**Density of states near the Fermi level and change in volume per atom in a set of point defects in crystals that contain titanium**

The table below gives the density of states near the Fermi level and change in volume per atom of 18 point defects in crystals that contain titanium, calculated with PBEsol in VASP.

```
crystal     crystal structure                      defect  DOS within 0.4 eV of the Fermi level (states/eV per atom)  change in volume (%)
Ti3Sn                P6_3/mmc  Cd-doped, cell of 24 atoms                                                       1.20                -0.151
TiMo2                    Fmmm                    12.5% Zr                                                       0.95                 1.344
TiCo2Sn               Heusler                    6.25% Ni                                                       0.62                -0.019
HfTi2NiSi4                 Pm                      25% Mn                                                       0.58                -2.264
Ti3WSi4                  Pmm2  Mn-doped, cell of 32 atoms                                                       0.57                -1.311
TiAg                   P4/nmm                      25% Hf                                                       0.55                 3.823
TiSi                     Pnma                      25% Sb                                                       0.53                 9.044
Ti3WO8                   Cmmm  Ta-doped, cell of 24 atoms                                                       0.50                 1.660
Ti3Ga4Mo3                Amm2                    12.5% Si                                                       0.46                -0.774
ZrTiPd2Si4                 Pm                    6.25% Ge                                                       0.45                 0.685
Ti3CrN4                P4/mmm   C-doped, cell of 32 atoms                                                       0.44                 0.366
ZrTiNO                    R3m                      25% Nb                                                       0.41                 1.612
TiFe                CsCl type  Ru-doped, cell of 32 atoms                                                       0.40                 1.013
TiN                 rock salt   Y-doped, cell of 32 atoms                                                       0.39                 3.143
TiIrO4                   Cmmm  Ga-doped, cell of 24 atoms                                                       0.35                -0.820
Ti2Si3Ge               C222_1  As-doped, cell of 24 atoms                                                       0.32                -0.154
ScTi3N4                  Cmmm                       25% C                                                       0.31                 1.723
Zr5TiN6                 P-6m2                       5% Nb                                                       0.29                -0.570
```

At 9.044 %, the change in volume per atom of TiSi with 25% Sb exceeds that of every other entry, and at -2.264 %, the change in volume per atom of HfTi2NiSi4 with 25% Mn is below all the rest. The density of states near the Fermi level and the change in volume per atom do not appear to be related in any consistent way here.